Results for crystals of space group P-6m2: density and lattice parameter a

This table holds calculated density and lattice parameter a for 6 crystals of space group P-6m2. The method was optPBE-vdW, run in VASP 6.6.1.

| crystal | density (g/cm³) | a (Å) |
|---|---|---|
| HfMoTe2S2 | 7.034 | 3.3566 |
| ZrMoTe2S2 | 5.949 | 3.3649 |
| Au3Pt | 18.520 | 2.8873 |
| ZrTi | 5.663 | 3.0879 |
| TiMoTe2S2 | 5.611 | 3.3915 |
| Zn3Pt | 10.550 | 2.8909 |

Where the density is higher, the lattice parameter a is mostly smaller. HfMoTe2S2 is an exception. Its density is higher than that of ZrTi, 7.034 g/cm³ against 5.663 g/cm³. Yet its lattice parameter a is larger, 3.3566 Å against 3.0879 Å. The lattice parameter a ranges from 2.8873 Å for Au3Pt to 3.3915 Å for TiMoTe2S2. The crystals that contain sulfur number 3. They have a mean lattice parameter a of 3.3710 Å. For the rest it is 2.9554 Å.

Whether all of these crystals can be made is not shown by such calculations. Some have never been more than hypothetical.